**Crystals that contain germanium: minimum direct gaps**

Here are 10 crystals that contain germanium with their minimum direct gaps. These values come from LDA calculations run in Elk 10.4.9. The crystal structures were relaxed beforehand with PBE, not with the method used for these values. Unlike the other columns, the mean atomic mass is simply worked out from the formula.

| crystal | structure | minimum direct gap (eV) | mean atomic mass (u) |
|---|---|---|---|
| ZrPtGe | half-Heusler | 1.6 | 119.64 |
| Ti3Pt3SiGe2 | P3m1 | 1.3 | 100.24 |
| Ru4Si3Ge | R3 | 0.3 | 70.15 |
| SiGe | Pmna | 0.5 | 50.36 |
| SiGe | zinc blende | 1.1 | 50.36 |
| SiGe | Pmm2 | 0.6 | 50.36 |
| SiGe | P-6m2 | 0.3 | 50.36 |
| SiGe | wurtzite | 0.2 | 50.36 |
| Si3Ge | R3m | 0.9 | 39.22 |
| GeSiC2 | P-4m2 | 1.8 | 31.18 |

For these crystals, knowing the mean atomic mass doesn't tell you much about the minimum direct gap. In this set, GeSiC2 has the largest minimum direct gap, 1.8 eV, and SiGe (wurtzite) the smallest, 0.2 eV.